Calculations with PBEsol in VASP 6.6.1 supplied the mean nearest-neighbour distance and lattice parameter c of the 7 crystals of space group P-6 that contain bismuth shown in the table. The mean atomic mass is given by the composition alone and requires no calculation of the crystal.

```
crystal      mean nearest-neighbour distance (Å)  mean atomic mass (u)  c (Å)
Ca3Ag3BiP2                                2.7874                    79   4.29
Hf3Ru3BiAsP                               2.5460                   128   3.89
InPd6BBi                                  2.5000                   108   3.16
TlPd6BBi                                  2.4994                   118   3.19
ZnPd6BBi                                  2.4237                   103   3.08
AlPd6BBi                                  2.4091                    98   3.11
B3Bi3N8                                   1.7341                    55   3.10
```

On the whole, the lattice parameter c increases with the mean nearest-neighbour distance, though the trend admits exceptions. InPd6BBi has a larger mean nearest-neighbour distance than TlPd6BBi (2.5000 Å against 2.4994 Å), yet its lattice parameter c is smaller, at 3.16 Å against 3.19 Å. Ca3Ag3BiP2 shows the largest lattice parameter c in the table (4.29 Å), while ZnPd6BBi shows the smallest lattice parameter c (3.08 Å).

Whether all of these crystals can be prepared is not shown by such calculations, and several exist only in theory.